All values in the table below are results of calculations with rSCAN in GPAW 26.7.0. They give the electron affinity, band gap and ionisation energy of 20 single layers. Before these calculations, the structures were relaxed with PBEsol.

```
crystal   electron affinity (eV)  band gap (eV)  ionisation energy (eV)
Zr2SeS3                    5.361            1.0                    6.39
CoClO                      5.646            0.7                    6.32
CrPS4                      4.881            1.2                    6.12
BiCl3                      4.222            3.8                    8.02
CrGeTe3                    4.607            0.5                    5.13
NiBr2                      4.758            1.7                    6.48
PbI2                       3.697            2.9                    6.58
In4BrCl3                   2.508            2.8                    5.28
HgPbBr4                    4.652            2.4                    7.06
CdHgBr4                    4.545            2.8                    7.38
CaHgCl4                    4.804            3.3                    8.11
In2PBr                     5.378            0.4                    5.74
CdI2                       3.707            2.9                    6.63
GeO                        3.333            2.6                    5.92
WO2                        5.073            1.6                    6.64
SnI2                       3.702            2.3                    6.01
PbO                        1.888            3.1                    4.98
InBr                       2.591            2.7                    5.24
InCl                       2.490            3.0                    5.51
MoO2                       5.907            1.1                    6.99
```

A larger electron affinity goes, as a rule, with a smaller band gap. The tendency does not hold for CaHgCl4 and GeO. With an electron affinity of 4.804 eV, CaHgCl4 exceeds GeO (3.333 eV), but the band gap of CaHgCl4, 3.3 eV, is larger than that of GeO, 2.6 eV. The mean electron affinity is 3.242 eV over the 4 crystals that contain indium and 4.424 eV over the remaining ones. Of all crystals listed, MoO2 has the largest electron affinity (5.907 eV) and PbO the smallest (1.888 eV).